In a series of VASP 6.6.1 calculations with RPBE, the degree of spin polarisation near the Fermi level and maximum atomic spin moment were determined for 12 crystals that contain iron, and the table summarizes the outcome. As a preliminary step, the crystal structures had been relaxed with PBE, and these structures were then used unchanged.

| crystal | structure | degree of spin polarisation (%) | max. spin moment of an atom (μB) |
|---|---|---|---|
| Mn3FeSb4 | P2/m | 24.2 | 3.26 |
| V3Ga2Fe3C2 | P-4m2 | 29.6 | 1.88 |
| Mn2Fe2Ni5Pt | P4mm | 47.5 | 3.47 |
| Ga2Fe3Mo3C2 | P-4m2 | 27.4 | 1.92 |
| YFe2 | cubic Laves | 18.8 | 2.03 |
| HfFe5Ge2Sn2 | Cm | 28.6 | 2.47 |
| Fe4C | Pm-3m | 69.0 | 3.06 |
| CrCd2FePt2 | R3m | 7.2 | 3.67 |
| Cr3Ga2Fe3C2 | P-4m2 | 32.1 | 1.65 |
| FeSi2 | fluorite | 7.2 | 0.30 |
| Fe6SiGe | P4/mmm | 58.9 | 2.19 |
| Fe3N | P6_322 | 50.5 | 2.13 |

Across this table, the degree of spin polarisation near the Fermi level and the maximum atomic spin moment show no clear relation to each other.